This table collects calculated work function and density of states near the Fermi level for 6 films with (11-20) faces, obtained with MS2 in GPAW. The crystal structures had been relaxed with PBE before these calculations.

```
crystal,crystal structure,film,work function (eV),DOS within 0.2 eV of the Fermi level (states/eV per atom)
VB2(11-20),P6/mmm,6.0 Å,5.32,0.346
ZnSiAsP(11-20),R3m,9.7 Å,4.94,0.215
PdSe(11-20),NiAs type,3.9 Å,4.80,0.883
W6Mo(11-20),R-3,11.9 Å,4.50,0.674
TiSiN2(11-20),R-3m,8.3 Å,4.27,0.344
ZrTaCN(11-20),R3m,9.6 Å,3.29,0.286
```

The highest density of states near the Fermi level belongs to PdSe(11-20), at 0.883 states/eV per atom, while ZnSiAsP(11-20) has the lowest, at 0.215 states/eV per atom. In this table, the density of states near the Fermi level and the work function show no clear relation.